# The band gap and effective hole mass of crystals of four elements from calculation

Each of the 7 crystals of four elements in the table has been treated with PBEsol+U in SIESTA 5.4.2, and the band gap and effective hole mass given there are the results of these calculations. The crystal structures had been relaxed beforehand with PBE.

\begin{tabular}{lrr}
\hline
crystal & band gap (eV) & hole mass (mₑ) \\
\hline
ScTiTaO6 (P4\_2nm) & 2.53 & 2.1 \\
Li8SiGeO8 (Amm2) & 4.32 & 2.9 \\
KZr2BiO6 (C2/m) & 2.97 & 0.7 \\
Li2ZrWO6 (R3) & 3.03 & 2.2 \\
SrTi2PbO6 (Cmcm) & 1.88 & 0.6 \\
KSn2BiO6 (C2/m) & 1.83 & 1.4 \\
TiTaGaO6 (P4\_2nm) & 1.92 & 1.8 \\
\hline
\end{tabular}

Crystals with a larger band gap tend to have a larger effective hole mass as well. Counter to this trend, the band gap of KZr2BiO6 (2.97 eV) is larger than that of TiTaGaO6 (1.92 eV), and yet the effective hole mass of KZr2BiO6 (0.7 mₑ) is smaller than that of TiTaGaO6 (1.8 mₑ). Within this set, Li8SiGeO8 shows the largest band gap and KSn2BiO6 the smallest.

These results do not settle whether every crystal in the list can be made, and some of them have been described only on paper.